**Calculated volume per atom, density and formation energy of crystals that contain indium**

This brief covers 13 crystals that contain indium. Their volume per atom, density and formation energy, as listed in the table, were calculated with PET-OMAD-S in UPET 0.3.1.

```
crystal        structure  volume per atom (Å³)  density (g/cm³)  formation energy (eV/atom)
In2SbN             P-4m2                  23.6             6.42                        0.23
Al6Ga4InBSb12         Cm                  28.2             4.98                       -0.05
In8Sb7As            Fmm2                  33.8             5.68                       -0.09
Al3Ga2In2Sb7       I-4m2                  30.4             5.08                       -0.10
GaIn7As8            Pmm2                  27.6             5.55                       -0.20
Ga2InAsP2           Imm2                  22.6             4.80                       -0.30
In2AgAsSe2         I-4m2                  27.7             5.71                       -0.30
ScIn5N6               Cm                  15.3             6.36                       -0.30
Al2Ga3InP6            P1                  21.0             3.71                       -0.41
AlInB2N4            P3m1                   9.2             4.93                       -0.48
YAlInN3             I4mm                  12.0             6.29                       -0.83
Sc3GaIn2N6          P31m                  14.0             5.11                       -0.98
Sc4In3N7            R-3m                  11.7             6.28                       -1.10
```

Crystals with a higher formation energy tend to have a larger volume per atom as well. The tendency does not hold for In2SbN and Al3Ga2In2Sb7. Although In2SbN has a higher formation energy (0.23 eV/atom, against -0.10 eV/atom for Al3Ga2In2Sb7), its volume per atom of 23.6 Å³ is smaller than the 30.4 Å³ of Al3Ga2In2Sb7. The comparison of AlInB2N4 with Sc3GaIn2N6 yields a further exception. Of the two, AlInB2N4 has the higher formation energy, -0.48 eV/atom as opposed to -0.98 eV/atom. Its volume per atom, however, is smaller: 9.2 Å³ for AlInB2N4 against 14.0 Å³ for Sc3GaIn2N6. Of all entries, the volume per atom is largest for In8Sb7As, at 33.8 Å³, and smallest for AlInB2N4, at 9.2 Å³. The 6 crystals that contain nitrogen have a mean volume per atom of 14.3 Å³, compared with 27.3 Å³ for the rest.